Table of maximum zone-centre phonon frequency without LO shift, elastic constant C33 and elastic constant C44, crystals that contain sulfur

The table below lists maximum zone-centre phonon frequency without LO shift, elastic constant C33 and elastic constant C44 for 11 crystals that contain sulfur. All values were calculated with r2SCAN+D3(BJ) in GPAW.

| crystal | structure | max. phonon at Γ, no LO shift (cm⁻¹) | C33 (GPa) | C44 (GPa) |
|---|---|---|---|---|
| Zn4TeS3 | P3m1 | 345.85 | 143 | 26.24 |
| ZnHgS2 | P6_3mc | 344.96 | 130 | 19.90 |
| Zn3HgSe2S2 | P3m1 | 334.32 | 129 | 21.96 |
| ZnHg2Te2S | P3m1 | 260.15 | 91 | 13.48 |
| Mg3HgSe2S2 | P3m1 | 375.17 | 86 | 14.82 |
| LiInS2 | I-42d | 392.68 | 61 | 27.89 |
| ZrS2 | CdI2 type | 329.13 | 41 | 10.65 |
| GaInS2 | P-6m2 | 350.98 | 39 | 10.00 |
| In4Se3S | P3m1 | 269.38 | 34 | 10.24 |
| Al4Se3S | P3m1 | 474.90 | 33 | 8.31 |
| PtS2 | CdI2 type | 344.67 | 25 | 30.07 |

The maximum zone-centre phonon frequency without LO shift ranges from 260.15 cm⁻¹ for ZnHg2Te2S to 474.90 cm⁻¹ for Al4Se3S. The elastic constant C33 does not follow the maximum zone-centre phonon frequency without LO shift in any clear way in this set. Some of these crystals exist only on paper. Calculations like these do not show which ones can be made.